Using VASP with r2SCAN, the bulk modulus, Young's modulus and transverse speed of sound were computed for 17 crystals that contain mercury. The table below summarises the results.

| crystal | bulk modulus (GPa) | Young's modulus (GPa) | transverse speed of sound (km/s) |
|---|---|---|---|
| NiHg3 (Cu3Au type) | 86.48 | 23.93 | 0.8 |
| Hg4TeSe3 (P3m1) | 46.36 | 35.40 | 1.3 |
| Hg4TeSe2S (P3m1) | 48.10 | 36.32 | 1.3 |
| HgCdTe2 (P3m1) | 39.99 | 36.33 | 1.4 |
| CdHg5Se6 (P31m) | 49.98 | 36.84 | 1.3 |
| Mg3Hg2Te5 (I-4m2) | 38.57 | 36.97 | 1.6 |
| Hg2SeS (P3m1) | 53.29 | 38.14 | 1.3 |
| Hg6TeS5 (P31m) | 53.82 | 38.77 | 1.4 |
| Hg4SeS3 (P3m1) | 55.43 | 39.06 | 1.4 |
| GaAgHg2Se2S2 (Fmm2) | 57.25 | 42.88 | 1.5 |
| Mg2HgSeS2 (P3m1) | 55.65 | 47.73 | 2.0 |
| HgP4 (P2_1/c) | 44.96 | 57.29 | 2.1 |
| GaHgSbSe (R3m) | 50.51 | 62.77 | 1.9 |
| GaHgSbS (R3m) | 52.50 | 66.54 | 2.0 |
| HgCdSe2 (P4/mmm) | 68.48 | 67.15 | 1.7 |
| Cu2HgSiSe4 (I-42m) | 67.11 | 67.84 | 2.0 |
| Be3HgSeS3 (P3m1) | 79.30 | 106.31 | 3.0 |

On the whole, where the transverse speed of sound was higher, the Young's modulus was higher too. This tendency did not hold for HgCdTe2 and Hg2SeS. Although HgCdTe2 had the higher transverse speed of sound (1.4 km/s against 1.3 km/s), its Young's modulus of 36.33 GPa was lower than the 38.14 GPa of Hg2SeS. Of the crystals in the table, Be3HgSeS3 had the highest Young's modulus, at 106.31 GPa, and NiHg3 the lowest, at 23.93 GPa.